## Calculated change in volume per atom and distance to the site's neighbours of arsenic-doped crystals

The following table gives the change in volume per atom and distance to the site's neighbours of 9 arsenic-doped crystals. Every value in it was calculated with PBEsol in VASP.

```
crystal	crystal structure	defect	change in volume (%)	mean distance to neighbours (Å)
Zr2SN2	C2/m	As-doped, +2.4% biaxial strain in the (11-20) plane, cell of 35 atoms	0.138	3.211
MgCd2Te2Se	P3m1	As-doped, cell of 24 atoms	-2.186	2.575
HgCdTe2	P-4m2	As-doped, cell of 32 atoms	-1.831	2.573
Pt2SiGe	Pmma	As-doped, cell of 32 atoms	0.472	2.570
Cd2HgTe2S	P3m1	As-doped, cell of 24 atoms	-2.421	2.559
Si2GeSn	R3m	As-doped, cell of 28 atoms	-1.751	2.457
PdS	P4_2/m	As-doped, cell of 32 atoms	0.795	2.407
Cu3N	ReO3 type	As-doped, cell of 32 atoms	0.605	2.387
HfIrRu2O8	Immm	As-doped, cell of 24 atoms	5.817	2.355
```

At one end of the range in change in volume per atom stands As-doped HfIrRu2O8 with 5.817 %, at the other As-doped Cd2HgTe2S with −2.421 %. Where the distance to the site's neighbours is larger, the change in volume per atom is mostly smaller. I would point to As-doped Zr2SN2 and As-doped Cd2HgTe2S as a case that goes against this. Although As-doped Zr2SN2 has the larger distance to the site's neighbours (3.211 Å, compared with 2.559 Å), its change in volume per atom (0.138 %) is larger than that of As-doped Cd2HgTe2S (−2.421 %). Of the crystals in the table, 3 contain cadmium. Their mean change in volume per atom is −2.146 %, against 1.013 % for the remaining ones. The distance to the site's neighbours hardly separates As-doped Cu3N from As-doped HfIrRu2O8, at 2.387 Å and 2.355 Å, while the change in volume per atom does, at 0.605 % and 5.817 %.